Computed minimum optical phonon frequency, shear modulus and elastic constant C33 across crystals that contain mercury

We ran PET-MAD-S 1.6 calculations in UPET for 6 crystals that contain mercury, and the table shows the resulting minimum optical phonon frequency, shear modulus and elastic constant C33.

| crystal | min. optical phonon at Γ (cm⁻¹) | shear modulus (GPa) | C33 (GPa) |
|---|---|---|---|
| Be2Cd2HgSe5 (P3m1) | 13.3 | 19.3 | 127.3 |
| Hg4SeS3 (P3m1) | 18.8 | 12.9 | 82.1 |
| ZnBe3Hg2Te6 (P3m1) | 20.8 | 23.5 | 109.4 |
| CdHgSeS (P3m1) | 31.0 | 14.6 | 83.3 |
| TiCu2HgTe4 (I-42m) | 35.9 | 12.7 | 65.5 |
| ZnHg2N2 (I4/mmm) | 38.4 | 22.0 | 132.5 |

Among the crystals in the table, ZnBe3Hg2Te6 has the highest shear modulus at 23.5 GPa, and TiCu2HgTe4 has the lowest at 12.7 GPa. Crystals with a higher shear modulus tend to have a higher elastic constant C33 as well, though not in every case. The trend does not hold for ZnBe3Hg2Te6 and Be2Cd2HgSe5. ZnBe3Hg2Te6 has a higher shear modulus than Be2Cd2HgSe5 (23.5 GPa and 19.3 GPa). Its elastic constant C33 of 109.4 GPa is still lower than the 127.3 GPa of Be2Cd2HgSe5.